Films with (10-10) faces: calculated work function and density of states near the Fermi level

The values in the table below are the work function and density of states near the Fermi level of 7 films with (10-10) faces, calculated with PBEsol using GPAW 26.7.0. I should add that the structures used here had already been relaxed with PBE.

| crystal | crystal structure | film | work function (eV) | DOS within 0.2 eV of the Fermi level (states/eV per atom) |
|---|---|---|---|---|
| Al3Cu2(10-10) | P-3m1 | 14.4 Å | 4.56 | 0.32 |
| CuAuSn2(10-10) | P-3m1 | 3.7 Å | 4.35 | 0.56 |
| AlCo(10-10) | R-3m | 3.9 Å | 4.11 | 1.04 |
| Na3In2Hg4(10-10) | – | 14 Å, In at the surface | 3.96 | 0.47 |
| NaHg2(10-10) | – | 14 Å, Hg at the surface | 3.94 | 0.41 |
| Ti(10-10) | – | 13 Å, Ti at the surface | 3.93 | 1.57 |
| Mg5Ge(10-10) | R32 | 6.3 Å | 3.76 | 0.45 |

In this set of crystals, knowing the work function tells you little about the density of states near the Fermi level.